I calculated the change in volume per atom, distance to the site's neighbours and density of states near the Fermi level of 18 point defects in crystals that contain cadmium with r2SCAN in the unnamed plane-wave code, and the table below lists the results.

```
crystal        crystal structure                                                               defect  change in volume (%)  mean distance to neighbours (Å)  DOS within 0.4 eV of the Fermi level (states/eV per atom)
AlCd2AgTe4                  Pmm2                                            I-doped, cell of 32 atoms                  1.56                             3.13                                                       0.08
Mg4CdTe4Se                  R-3m                                                               25% Sb                  4.54                             3.11                                                       0.18
CdSnTe3                      R3m                                                               25% Sb                  0.07                             3.09                                                       0.53
Cd3Pd                 Cu3Au type                                           Pt-doped, cell of 32 atoms                  0.00                             2.97                                                       0.31
Cd3SeS2                    P-3m1                                                             5.56% Bi                  1.74                             2.93                                                       0.13
Li2MgCdAg4                  R-3m                                           In-doped, cell of 32 atoms                  0.27                             2.84                                                       0.29
TiCdNi                     P-62m                                                             11.1% Au                  0.63                             2.83                                                       0.89
Cd2SnSeS2                   I4mm                                           Ag-doped, cell of 30 atoms                 -2.46                             2.81                                                       0.15
ZnCdO2                      R-3m                                                               25% Cl                 26.06                             2.81                                                       0.08
CdSe                   rock salt                                           Zn-doped, cell of 32 atoms                 -0.20                             2.81                                                       0.25
Cd2SnSe2S                   P3m1                                                               25% Ga                 -1.70                             2.79                                                       0.19
Cd4TeS3                     R-3m                                           In-doped, cell of 32 atoms                  0.70                             2.73                                                       0.10
CdCu2SnTe2Se2               Fmm2                                           Cl-doped, cell of 32 atoms                 -1.13                             2.68                                                       0.33
Cd2SO                       Cmmm  Cl-doped, +0.5% biaxial strain in the (110) plane, cell of 32 atoms                  0.77                             2.61                                                       0.05
Zn2CdSb2P4                 P-42m                                           Ga-doped, cell of 36 atoms                 -0.40                             2.51                                                       0.22
LaCd2Ru2B                 P4/mmm                                           Ag-doped, cell of 24 atoms                  1.24                             2.28                                                       0.52
RbCd4As3                    R-3m                                                              8.33% C                 -2.37                             2.24                                                       0.13
CdO                    rock salt                                           Cu-doped, cell of 32 atoms                 -1.23                             2.22                                                       0.09
```

The highest density of states near the Fermi level here belongs to TiCdNi with 11.1% Au, at 0.89 states/eV per atom. At the other end is Cl-doped Cd2SO, with 0.05 states/eV per atom. As far as I can tell, the density of states near the Fermi level and the change in volume per atom vary independently in this table. I get a mean density of states near the Fermi level of 0.07 states/eV per atom for the 3 crystals that contain oxygen and 0.29 states/eV per atom for the remaining ones.